Calculated formation energy and net spin moment per atom of crystals of space group C2/m that contain boron

The table holds calculated formation energy and net spin moment per atom for 9 crystals of space group C2/m that contain boron. The method was PBE, and the program was VASP 6.6.1.

| crystal | formation energy (eV/atom) | net moment per atom (μB) |
|---|---|---|
| Nb4V2BC4 | -0.49 | 0.000 |
| Sc2HfCoB4 | -0.35 | 0.000 |
| Fe2WB3 | -0.30 | 0.499 |
| Fe4NiPtB6 | -0.25 | 0.235 |
| Fe11Mo6B5 | -0.15 | 0.589 |
| La8Ni5B12 | -0.13 | 0.000 |
| Ca4Co3BC4 | -0.04 | 0.167 |
| Ca4Fe3B2C3 | 0.11 | 0.477 |
| Mg4Cr3B5 | 0.29 | 0.000 |

The formation energy and the net spin moment per atom show no clear relation in this table. Whether all of these crystals can be made is not shown by calculations of this kind. Some exist only on paper.